Calculations with PBE in Quantum ESPRESSO were performed for 10 nitrogen interstitials, and the resulting density of states near the Fermi level, defect formation energy and maximum shift of a host atom are collected in the table below.

```
crystal,crystal structure,defect,DOS within 0.4 eV of the Fermi level (states/eV per atom),defect formation energy (eV),max. shift of a host atom (Å)
TaN,WC type,"N interstitial, cell of 37 atoms",0.11,4.51,0.634
NbSi2,P6_222,"N interstitial, cell of 28 atoms",0.30,1.65,0.330
TiAl4Cu,I-4m2,"N interstitial, cell of 25 atoms",0.46,-0.15,0.254
PtTe,R-3m,"N interstitial, cell of 29 atoms",0.47,3.04,0.233
HfTiN,Pmn2_1,"N interstitial, cell of 25 atoms",0.50,-2.64,0.178
TiCrN2,P4/mmm,"N interstitial, cell of 33 atoms",0.52,3.90,0.633
AlRu,CsCl type,"N interstitial, cell of 33 atoms",0.67,0.72,0.338
Ti2AlCu,Pmmm,"N interstitial, cell of 33 atoms",0.91,-2.41,0.102
Fe3Pd,Cu3Au type,"N interstitial, cell of 33 atoms",1.03,-0.64,0.086
Ni,R-3m,"N interstitial, +1.6% biaxial strain in the (111) plane, cell of 28 atoms",1.52,0.82,0.072
```

Of the crystals listed, the N interstitial in TaN has the largest maximum shift of a host atom, at 0.634 Å, and the N interstitial in Ni the smallest, at 0.072 Å. A higher density of states near the Fermi level tends to go with a smaller maximum shift of a host atom in this table. An exception is found in the N interstitial in TiCrN2 and the N interstitial in TiAl4Cu: the N interstitial in TiCrN2 has the higher density of states near the Fermi level of the two (0.52 states/eV per atom against 0.46 states/eV per atom), yet its maximum shift of a host atom is larger than that of the N interstitial in TiAl4Cu (0.633 Å against 0.254 Å). The tendency is also not followed by the N interstitial in AlRu and the N interstitial in PtTe. For the N interstitial in AlRu, the density of states near the Fermi level (0.67 states/eV per atom) is higher than for the N interstitial in PtTe (0.47 states/eV per atom), but the maximum shift of a host atom (0.338 Å) is larger than for the N interstitial in PtTe (0.233 Å). The 3 crystals that contain nitrogen have a mean maximum shift of a host atom of 0.482 Å, the others one of 0.202 Å.